We ran vdW-DF-C09 calculations in SIESTA 5.4.2 for 6 sheets that contain bismuth. The table gives the resulting ionisation energy, electron affinity and mean nearest-neighbour distance for each of them.

```
crystal   ionisation energy (eV)  electron affinity (eV)  mean nearest-neighbour distance (Å)
SnBi2Te4                    5.16                    4.29                                3.107
BiSbTe3                     5.21                    4.29                                3.059
GeBi2Te4                    5.24                    4.17                                3.040
Bi2Te3                      5.37                    4.30                                3.105
PbBi2Te4                    5.44                    4.31                                3.134
SrBi2Te4                    5.63                    4.36                                3.157
```

At the top of the range, the mean nearest-neighbour distance of SrBi2Te4 is largest, at 3.157 Å. At the bottom sits GeBi2Te4, with 3.040 Å. As a rule, though not without exceptions, a crystal with a larger mean nearest-neighbour distance in this table also has a larger electron affinity. An exception to this trend shows up with SnBi2Te4 and Bi2Te3. Although SnBi2Te4 has the larger mean nearest-neighbour distance of the two (3.107 Å against 3.105 Å), its electron affinity is smaller, at 4.29 eV against 4.30 eV.